**Point defects in crystals that contain copper: maximum atomic spin moment and maximum gap near the Fermi level**

In this exercise we work with 6 point defects in crystals that contain copper, whose maximum atomic spin moment and maximum gap near the Fermi level were computed at the HSE06 level in VASP 6.6.1. Before these calculations, all structures were relaxed with a different method, r2SCAN.

```
crystal     crystal structure                      defect  max. spin moment of an atom (μB)  max. gap near the Fermi level (eV)
Cu2ZnSnSe4              I-42m   W-doped, cell of 32 atoms                             1.477                               0.426
InCuSe2                 I-42d                      25% Ni                             0.938                               0.485
Cu2O                    Pn-3m  Cr-doped, cell of 24 atoms                             3.956                               0.985
AlCuO2               P6_3/mmc  Zn-doped, cell of 32 atoms                             0.197                               1.461
GaCuSe2                 I-42d  Ti-doped, cell of 32 atoms                             0.889                               1.511
LaInCu2O4                C2/m  Hg-doped, cell of 32 atoms                             0.426                               1.627
```

As a rule, though not without exceptions, a larger maximum gap near the Fermi level goes with a smaller maximum atomic spin moment in this table. Against the tendency, Cr-doped Cu2O combines a larger maximum gap near the Fermi level than W-doped Cu2ZnSnSe4 (0.985 eV against 0.426 eV) with a maximum atomic spin moment that is larger (3.956 μB against 1.477 μB). Among the crystals, 3 contain selenium. Their mean maximum gap near the Fermi level is 0.807 eV, while that of the others is 1.358 eV. The maximum gap near the Fermi level ranges from 0.426 eV for W-doped Cu2ZnSnSe4 up to 1.627 eV for Hg-doped LaInCu2O4.